The table below lists the density of states near the Fermi level and change in volume per atom of 7 point defects in crystals that contain nickel. All values were calculated with r2SCAN in the unnamed code.

```
crystal  crystal structure                      defect  DOS within 0.4 eV of the Fermi level (states/eV per atom)  change in volume (%)
Ni3Si           Cu3Au type  Bi-doped, cell of 32 atoms                                                      0.579                 3.804
Ni                     fcc  Be-doped, cell of 27 atoms                                                      1.096                -1.011
NiPdGe2             P2_1/m                    6.25% Ga                                                      0.305                -0.208
In3Ni2               P-3m1  Pt-doped, cell of 30 atoms                                                      0.325                 1.346
AlNi             CsCl type  Bi-doped, cell of 32 atoms                                                      0.362                 5.696
ZnBe6Ni               R-3m  Fe-doped, cell of 32 atoms                                                      0.225                 1.629
NiSi2             fluorite  Co-doped, cell of 48 atoms                                                      0.265                -0.776
```

At the two ends of the range in change in volume per atom are Bi-doped AlNi, with 5.696 %, and Be-doped Ni, with -1.011 %. The density of states near the Fermi level does not follow the change in volume per atom in any obvious way here.